# Films with (110) faces compared by surface energy, ionisation energy and electron affinity

Calculated values of surface energy, ionisation energy and electron affinity for 7 films with (110) faces are collected in the table. The calculations used PBEsol in VASP 6.6.1.

\begin{tabular}{lrrrrr}
\hline
crystal & crystal structure & film & surface energy (J/m²) & ionisation energy (eV) & electron affinity (eV) \\
\hline
YbH2(110) & Pnma & 4.4 Å & 0.965 & 4.4 & 1.5 \\
NaC(110) & I4\_1/acd & 7.1 Å & 0.469 & 4.9 & 1.6 \\
Rb2IBr(110) & P4/mmm & 14.2 Å & 0.083 & 5.7 & 1.7 \\
YSc2N3(110) & I4/mmm & 4.6 Å & 1.120 & 3.0 & 2.7 \\
ZrPdSn(110) & half-Heusler & 4.5 Å & 1.700 & 4.1 & 4.0 \\
TiPdSi(110) & half-Heusler & 8.2 Å & 2.219 & 4.2 & 4.0 \\
ZnSiAs2(110) & I-42d & 5.9 Å & 0.775 & 5.2 & 5.1 \\
\hline
\end{tabular}

A tendency is clear: where the ionisation energy is higher, the surface energy is mostly lower. TiPdSi(110) runs against this: its ionisation energy is higher than that of YSc2N3(110) (4.2 eV against 3.0 eV), yet its surface energy, 2.219 J/m², is higher than the 1.120 J/m² of YSc2N3(110). At the top of the range, Rb2IBr(110) reaches an ionisation energy of 5.7 eV. At the bottom stands YSc2N3(110) with 3.0 eV.